# Computed minimum direct gaps: crystals that contain oxygen

The table lists minimum direct gaps for 9 crystals that contain oxygen, calculated with PBE in CP2K. These calculations use structures relaxed with PBEsol. Mean atomic masses come directly from the formulas, not from the calculations.

| crystal | minimum direct gap (eV) | mean atomic mass (u) |
|---|---|---|
| SiGeO4 (P-42_1m) | 2.8 | 27 |
| CaTi2GeO6 (Fm-3m) | 2.0 | 30 |
| ZrGe3O8 (C222) | 2.5 | 36 |
| HgSiH2O4 (Pm) | 1.2 | 37 |
| Nb2O5 (Cmmm) | 2.2 | 38 |
| TaNb2PO10 (P-4) | 2.8 | 40 |
| Ge2SnO6 (C2/c) | 2.2 | 40 |
| Mg3Zn2HgO6 (C2) | 1.0 | 42 |
| Zr2HfO6 (P-3m1) | 3.9 | 51 |

Across these crystals, the mean atomic mass says little about the minimum direct gap. Of all entries, Zr2HfO6 has the largest minimum direct gap, at 3.9 eV, and Mg3Zn2HgO6 the smallest, at 1.0 eV.